**Nitrogen vacancies and their maximum atomic spin moment and gap between filled and empty levels**

Calculations with HSE06@PBE, carried out in GPAW 26.7.0, yielded the maximum atomic spin moment and gap between filled and empty levels of the 8 nitrogen vacancies shown in the table. Relaxation of the crystal structures had been carried out with r2SCAN before these calculations.

\begin{tabular}{lrrrr}
\hline
crystal & crystal structure & defect & max. spin moment of an atom (μB) & gap between filled and empty levels (eV) \\
\hline
Si5GeN8 & Pm & N vacancy (site 2 of 8), cell of 27 atoms & 0.21 & 1.568 \\
Si2GeN4 & P1 & N vacancy (site 8 of 16), cell of 27 atoms & 0.16 & 1.327 \\
NaNO2 & Imm2 & N vacancy, cell of 31 atoms & 0.31 & 2.812 \\
Zr3Si3N8 & R3 & N vacancy (next to 1 Si), cell of 27 atoms & 0.20 & 1.075 \\
Si3Ge3N8 & C2 & N vacancy (site 3 of 4), cell of 27 atoms & 0.19 & 0.997 \\
ZrSi5N8 & I-4 & N vacancy (next to 3 Si), cell of 27 atoms & 0.19 & 1.093 \\
AlBN2 & R3m & N vacancy (next to 1 B), cell of 27 atoms & 0.09 & 1.332 \\
Si2N2O & Cmc2\_1 & N vacancy, cell of 29 atoms & 0.18 & 1.709 \\
\hline
\end{tabular}

Values of gap between filled and empty levels extend from 0.997 eV, calculated for the N vacancy in Si3Ge3N8, up to 2.812 eV, calculated for the N vacancy in NaNO2. No clear relation between the maximum atomic spin moment and the gap between filled and empty levels is apparent in this table.